**Computed degree of spin polarisation near the Fermi level, density and net spin moment per atom for crystals of four elements**

Calculation setup: AM05, code VASP. The table gives degree of spin polarisation near the Fermi level, density and net spin moment per atom for 9 crystals of four elements.

```
crystal     structure  degree of spin polarisation (%)  density (g/cm³)  net moment per atom (μB)
MnNiAgGe        F-43m                             1.24             8.86                     1.000
MnAgPtGe        F-43m                             1.52            11.76                     1.026
VGeSnC           P3m1                            12.98             5.93                     0.328
Mn3CoNiPt        P4mm                            18.68            10.58                     2.222
MnFeNi5Pd      P4/mmm                            35.13             9.39                     1.198
CrInCN         P4/mmm                            57.72             7.19                     0.602
FeCo3Ni3Pt       P4mm                            60.16            11.30                     1.254
SrTiFe2O6         R32                            66.11             5.43                     0.603
FeCo3Ni3Pd       P4mm                            67.65             9.70                     1.251
```

The highest density in the table belongs to MnAgPtGe (11.76 g/cm³), the lowest to SrTiFe2O6 (5.43 g/cm³). As a rule, density and net spin moment per atom go up together here: a higher density mostly comes with a larger net spin moment per atom. Compare MnAgPtGe with Mn3CoNiPt: density 11.76 g/cm³ against 10.58 g/cm³, so MnAgPtGe has the higher density. Its net spin moment per atom, 1.026 μB, is still smaller than the 2.222 μB of Mn3CoNiPt. Splitting the table, the 3 crystals that contain platinum average 11.21 g/cm³ in density, against 7.75 g/cm³ for all others.